The following table gives calculated mean nearest-neighbour distance and surface energy for 17 films with (001) faces. The calculations used PET-OMat-S and were carried out in UPET.

```
crystal       crystal structure    film  mean nearest-neighbour distance (Å)  surface energy (J/m²)
LaC2(001)                I4/mmm  19.6 Å                                 1.72                  0.880
SnO2(001)                rutile   4.8 Å                                 1.99                  1.917
TiN(001)              rock salt  19.1 Å                                 2.10                  1.103
Ta2NbC3(001)               Immm  14.3 Å                                 2.20                  2.910
Hf2NbN3(001)               Immm  19.0 Å                                 2.20                  2.268
ZrN(001)              rock salt  11.4 Å                                 2.26                  1.208
CoSi(001)                 P2_13  11.1 Å                                 2.30                  1.880
Ni2SiGe(001)             P2_1/m  11.3 Å                                 2.31                  1.251
Al2CoNi(001)               P2_1   4.6 Å                                 2.31                  1.779
CrCoSi2(001)               P2_1  13.6 Å                                 2.32                  2.104
MnFe2(001)                 Fmmm  11.9 Å                                 2.43                  2.488
GaAs(001)                  Pa-3   6.9 Å                                 2.46                  0.196
TiPtSi(001)                Pnma  11.1 Å                                 2.49                  2.080
MgNiTe4(001)             P2_1/c   6.7 Å                                 2.63                  0.146
TiNbCu2(001)               P2/m   8.8 Å                                 2.66                  1.891
ScGe(001)                  Cmcm  16.8 Å                                 2.69                  1.162
PdSn4(001)                 Ccce   9.6 Å                                 2.72                  0.562
```

The surface energy spans a range from 0.146 J/m² for MgNiTe4(001) up to 2.910 J/m² for Ta2NbC3(001). No clear trend links surface energy to mean nearest-neighbour distance in this set of crystals. Group the rows into the 3 crystals that contain niobium and the rest. The first group has a mean surface energy of 2.356 J/m², the second a mean of 1.340 J/m².